The following table holds calculated defect formation energy and maximum shift of a host atom for 12 point defects in crystals that contain silicon. The calculations used PBEsol and were run in GPAW.

| crystal | crystal structure | defect | defect formation energy (eV) | max. shift of a host atom (Å) |
|---|---|---|---|---|
| Si2GeSn | P-4m2 | Sn interstitial, +2% biaxial strain in the (001) plane, cell of 33 atoms | 2.7 | 2.5 |
| LaYSi | I4/mmm | Si interstitial, cell of 31 atoms | -0.2 | 1.7 |
| Ba3SrSi8 | R32 | Ba interstitial, cell of 25 atoms | 3.6 | 1.5 |
| Si3Ge | R3m | F interstitial, cell of 29 atoms | -1.6 | 0.6 |
| Si7GeSn4 | Pm | Si vacancy (site 5 of 7), cell of 23 atoms | 1.6 | 0.5 |
| Si3Ge2C | Imm2 | Si vacancy (next to 1 C), cell of 29 atoms | 2.0 | 0.5 |
| Sr2Si | Pnma | Sr vacancy (3-fold site), cell of 23 atoms | 2.5 | 0.4 |
| SiGe5N8 | R-3m | Ge vacancy (6-fold site), cell of 27 atoms | 7.7 | 0.2 |
| W2MoSi6 | C222 | W vacancy, cell of 35 atoms | 2.4 | 0.1 |
| SiGe | Cmc2_1 | Ge-on-Si antisite, +2.4% biaxial strain in the (10-10) plane, cell of 32 atoms | 0.0 | 0.0 |
| Si3Ge5Sn2 | Imm2 | Ge-on-Si antisite (site 1 of 2), cell of 30 atoms | -0.1 | 0.0 |
| WSi2 | I4/mmm | Si-on-W antisite, −3.6% biaxial strain in the (001) plane, cell of 27 atoms | 5.2 | 0.0 |

The highest defect formation energy in the table belongs to the Ge vacancy in SiGe5N8, the lowest defect formation energy to the F interstitial in Si3Ge. The table shows no clear relation between defect formation energy and maximum shift of a host atom.